The band gap, mean nearest-neighbour distance and formation energy of crystals that contain zinc from calculation

For 9 crystals that contain zinc, the band gap, mean nearest-neighbour distance and formation energy given below were calculated with r2SCAN+D4 in VASP.

```
crystal     structure  band gap (eV)  mean nearest-neighbour distance (Å)  formation energy (eV/atom)
Zn2Al3GaO8       R-3m            4.4                                 1.92                       −2.76
MgZnO2           P3m1            2.3                                 1.97                       −2.34
ZnCdSeS           R3m            1.7                                 2.41                       −0.84
MgZn3Te4         P3m1            1.9                                 2.65                       −0.66
ZnHgS2          P-4m2            0.9                                 2.39                       −0.61
SrZnSi       P6_3/mmc            0.0                                 2.75                       −0.51
BaZnSi       P6_3/mmc            0.0                                 2.84                       −0.45
Mg3ZnSi2        Pn-3m            0.0                                 2.68                       −0.12
MgZn7Si4        P-43m            0.0                                 2.52                        0.08
```

Crystals with a larger band gap tend to have a lower formation energy. One departure from this trend concerns MgZn3Te4 and ZnCdSeS. Although the band gap of MgZn3Te4 is larger (1.9 eV versus 1.7 eV), its formation energy is higher (−0.66 eV/atom versus −0.84 eV/atom). Of the crystals listed, 4 contain silicon. Their band gap averages 0.0 eV, that of the others 2.2 eV.